### A table of films with (010) faces with their electron affinity and ionisation energy

For 11 films with (010) faces, the table gives the electron affinity and ionisation energy. These are calculated values, obtained with PBE in SIESTA 5.4.2. We did not relax the structures with the same method: that step had already been done with LDA.

```
crystal           crystal structure   film  electron affinity (eV)  ionisation energy (eV)
SnSiO4(010)                    Cmmm  6.4 Å                   5.651                     7.5
ZrHfO4(010)                    Pmmn  3.5 Å                   2.219                     5.9
SiGeSnN4(010)                P2_1/m  4.7 Å                   5.482                     5.6
Ga3AlAs4(010)                    Cm  7.9 Å                   3.659                     5.2
Al4InSbAs4(010)                Imm2  4.1 Å                   3.483                     5.0
Zn2CdHg2Te5(010)                 Cm  6.6 Å                   3.281                     4.9
Pt2TeSeS2(010)                   Cm  3.8 Å                   4.324                     4.8
Sc2AlIn3N6(010)                C2/m  9.5 Å                   3.094                     3.8
ZrO2(010)                    P2_1/c  7.8 Å                   0.960                     3.4
BaSrCuO3(010)                  Imm2  8.0 Å                   2.218                     2.9
Sr3Ca2O5(010)                  C2/m  5.2 Å                   0.858                     2.3
```

Of all the crystals in the table, SnSiO4(010) has the largest electron affinity, 5.651 eV, and Sr3Ca2O5(010) the smallest, 0.858 eV. Crystals with a larger electron affinity mostly have a higher ionisation energy as well. Pt2TeSeS2(010) and ZrHfO4(010) go against this. Although Pt2TeSeS2(010) has the larger electron affinity of the two (4.324 eV and 2.219 eV), its ionisation energy of 4.8 eV is lower than the 5.9 eV of ZrHfO4(010). Although ZrHfO4(010) and BaSrCuO3(010) are nearly equal in electron affinity, at 2.219 eV and 2.218 eV, they differ clearly in ionisation energy, at 5.9 eV and 2.9 eV.